Selected films with (11-20) faces and their calculated minimum direct gap, ionisation energy and electron affinity

For 15 films with (11-20) faces, the minimum direct gap, ionisation energy and electron affinity given here were obtained from calculations with vdW-DF, performed in SIESTA 5.4.2. The crystal structures used in these calculations had previously been relaxed with PBEsol.

| crystal | crystal structure | film | minimum direct gap (eV) | ionisation energy (eV) | electron affinity (eV) |
|---|---|---|---|---|---|
| K4PdPt(11-20) | R-3m | 5.4 Å | 1.15 | 2.17 | 1.1 |
| Na3LiS4(11-20) | P-6m2 | 8.6 Å | 1.44 | 4.04 | 2.6 |
| AlGaSbP(11-20) | – | 8 Å, Sb at the surface | 0.60 | 4.13 | 3.9 |
| NaInSe2(11-20) | R-3m | 6.0 Å | 0.93 | 4.62 | 3.7 |
| AlGaPN(11-20) | – | 8 Å, N at the surface | 0.22 | 4.96 | 4.7 |
| B2PN(11-20) | R3m | 8.7 Å | 1.19 | 5.00 | 4.6 |
| AlGaAsP(11-20) | – | 8 Å, As at the surface | 1.74 | 5.28 | 4.1 |
| GaAlP2(11-20) | – | 8 Å, P at the surface | 1.81 | 5.63 | 4.2 |
| GaAlN2(11-20) | P3m1 | 7.9 Å | 2.27 | 5.73 | 3.5 |
| MgZn3O4(11-20) | P3m1 | 8.1 Å | 2.05 | 5.74 | 3.7 |
| MgAlGaO4(11-20) | R3m | 7.9 Å | 2.58 | 5.85 | 3.3 |
| InGaZnO4(11-20) | R3m | 6.6 Å | 1.83 | 6.47 | 4.7 |
| AlInO3(11-20) | R3c | 5.2 Å | 1.71 | 6.51 | 4.8 |
| AlGaO3(11-20) | R3c | 7.3 Å | 2.32 | 7.15 | 4.8 |
| ZnGeO3(11-20) | R-3 | 7.5 Å | 2.14 | 7.19 | 5.1 |

The minimum direct gap ranges from 0.22 eV for AlGaPN(11-20) to 2.58 eV for MgAlGaO4(11-20). Crystals with a higher ionisation energy generally have a larger minimum direct gap as well, although the relation is not strict. A counterexample is provided by AlInO3(11-20) and GaAlN2(11-20). With an ionisation energy of 6.51 eV, AlInO3(11-20) exceeds the 5.73 eV of GaAlN2(11-20) in this respect, yet its minimum direct gap is smaller: 1.71 eV, as opposed to 2.27 eV for GaAlN2(11-20). With ionisation energies of 4.96 eV and 5.00 eV, AlGaPN(11-20) and B2PN(11-20) are nearly alike in this respect. Their minimum direct gaps, however, are 0.22 eV and 1.19 eV respectively.